This table lists the distance to the site's neighbours and change in volume per atom of 8 point defects in crystals that contain zirconium, calculated with SevenNet-0 in SevenNet 0.13.0.

| crystal | crystal structure | defect | mean distance to neighbours (Å) | change in volume (%) |
|---|---|---|---|---|
| Ba2ZrTiO6 | Fm-3m | Cl-doped, cell of 40 atoms | 2.404 | 4.10 |
| ZrHfTi2Si4 | Pm | 6.25% In | 2.769 | 1.79 |
| Zr3HfN4 | P-6m2 | B-doped, cell of 32 atoms | 2.335 | 1.12 |
| ZrHfN2 | P-6m2 | 12.5% C | 2.291 | 0.91 |
| Zr2HfN3 | Immm | 6.67% C | 2.287 | 0.47 |
| ZrTiCN | R3m | O-doped, cell of 28 atoms | 2.332 | 0.46 |
| ZrN | I4/mmm | V-doped, +3% biaxial strain in the (001) plane, cell of 32 atoms | 2.310 | −0.76 |
| ZrHf3O8 | Pmm2 | Si-doped, cell of 24 atoms | 1.692 | −1.72 |

On the whole, a larger change in volume per atom goes along with a larger distance to the site's neighbours in this table. ZrHfN2 with 12.5% C and O-doped ZrTiCN go against the trend. With 0.91 % against 0.46 %, ZrHfN2 with 12.5% C has the larger change in volume per atom, yet its distance to the site's neighbours of 2.291 Å is smaller than the 2.332 Å of O-doped ZrTiCN.

The same happens with Zr2HfN3 with 6.67% C and V-doped ZrN: Zr2HfN3 with 6.67% C has the larger change in volume per atom, 0.47 % versus −0.76 %, while its distance to the site's neighbours is smaller, 2.287 Å versus 2.310 Å. Among these, Cl-doped Ba2ZrTiO6 has the largest change in volume per atom (4.10 %) and Si-doped ZrHf3O8 has the smallest change in volume per atom (−1.72 %).